Summary of gap between filled and empty levels and substitution energy for zirconium-doped crystals

Listed below are 10 zirconium-doped crystals together with their gap between filled and empty levels and substitution energy. Each value comes from a calculation with r2SCAN in the unnamed plane-wave code.

```json
[
  {"crystal": "CaF2", "crystal structure": "fluorite", "defect": "Zr-doped, cell of 24 atoms", "gap between filled and empty levels (eV)": 0.97, "substitution energy (eV)": 4.056},
  {"crystal": "HfGeO4", "crystal structure": "I4_1/a", "defect": "Zr-doped, cell of 24 atoms", "gap between filled and empty levels (eV)": 4.81, "substitution energy (eV)": 0.153},
  {"crystal": "ScPtSb", "crystal structure": "half-Heusler", "defect": "Zr-doped, cell of 48 atoms", "gap between filled and empty levels (eV)": 0.00, "substitution energy (eV)": 1.320},
  {"crystal": "ThPdSn", "crystal structure": "half-Heusler", "defect": "Zr-doped, cell of 24 atoms", "gap between filled and empty levels (eV)": 0.44, "substitution energy (eV)": 0.647},
  {"crystal": "Al2O3", "crystal structure": "Pbcn", "defect": "Zr-doped, cell of 40 atoms", "gap between filled and empty levels (eV)": 0.92, "substitution energy (eV)": 2.113},
  {"crystal": "Sc2Au2GeSn", "crystal structure": "P-4m2", "defect": "Zr-doped, cell of 24 atoms", "gap between filled and empty levels (eV)": 0.00, "substitution energy (eV)": 1.089},
  {"crystal": "BaTiS4", "crystal structure": "C2/c", "defect": "Zr-doped, cell of 48 atoms", "gap between filled and empty levels (eV)": 1.64, "substitution energy (eV)": -0.642},
  {"crystal": "ThSnI6", "crystal structure": "P-31c", "defect": "Zr-doped, cell of 32 atoms", "gap between filled and empty levels (eV)": 1.46, "substitution energy (eV)": 1.849},
  {"crystal": "Cu2ZnSnSe4", "crystal structure": "I-4", "defect": "Zr-doped, cell of 40 atoms", "gap between filled and empty levels (eV)": 0.34, "substitution energy (eV)": -2.343},
  {"crystal": "Mg2TaN3", "crystal structure": "C2/m", "defect": "Zr-doped, cell of 36 atoms", "gap between filled and empty levels (eV)": 0.00, "substitution energy (eV)": 0.838}
]
```

The highest substitution energy in the table belongs to Zr-doped CaF2 (4.056 eV), and the lowest belongs to Zr-doped Cu2ZnSnSe4 (-2.343 eV). No consistent pattern links the substitution energy to the gap between filled and empty levels here.

The energies listed assume neutral defects and atoms exchanged with the pure elements.